We calculated the elastic constant C44, volume per atom, elastic constant C13 and minimum optical phonon frequency of 11 crystals that contain oxygen with MACE-MPA-0, using MACE 0.3.16. The table shows the results.

| crystal | C44 (GPa) | volume per atom (Å³) | C13 (GPa) | min. optical phonon at Γ (cm⁻¹) |
|---|---|---|---|---|
| RbSn2Sb3O12 (R-3) | 28.2 | 17.415 | 23 | 23.0 |
| YTlO3 (R32) | 33.7 | 15.021 | 93 | 91.8 |
| ZrHfGeSnO6 (R3m) | 29.1 | 15.013 | 68 | 67.4 |
| LaZn2SbO6 (R-3) | 41.1 | 13.980 | 83 | 77.2 |
| TiTaPb2O6 (P4/mmm) | 65.1 | 13.272 | 105 | -36.3 |
| CaZnPt3O8 (R3m) | 13.5 | 12.857 | 71 | 97.3 |
| ZnHgC2O6 (R-3) | 14.7 | 11.242 | 68 | 89.7 |
| NbGeO4 (R-3m) | 125.8 | 10.632 | 164 | -210.9 |
| SiPbB2O6 (R-3) | 43.8 | 10.612 | 100 | 83.2 |
| YAl2InO6 (R32) | 86.5 | 10.381 | 75 | -110.8 |
| ZnCuO2 (P4/mmm) | 65.2 | 9.870 | 169 | 115.9 |

Among these crystals, the elastic constant C13 is highest for ZnCuO2 (169 GPa) and lowest for RbSn2Sb3O12 (23 GPa). As a tendency, the elastic constant C13 increases with the elastic constant C44, so crystals with a higher elastic constant C44 mostly show a higher elastic constant C13. YAl2InO6 goes against this tendency: its elastic constant C44 is higher than that of SiPbB2O6 (86.5 GPa against 43.8 GPa), yet its elastic constant C13 is lower (75 GPa against 100 GPa). Likewise, RbSn2Sb3O12 has a higher elastic constant C44 than CaZnPt3O8 (28.2 GPa and 13.5 GPa), while its elastic constant C13 is lower, with 23 GPa compared with 71 GPa. A similar elastic constant C44 does not mean a similar elastic constant C13 here: TiTaPb2O6 and ZnCuO2 have 65.1 GPa and 65.2 GPa, but 105 GPa and 169 GPa.

A negative entry in this phonon table represents an imaginary frequency. Where one appears, the structure cannot be stable in the given form. Not all of these crystals are known to be makeable, since some exist only on paper, and calculations of this kind do not settle the question.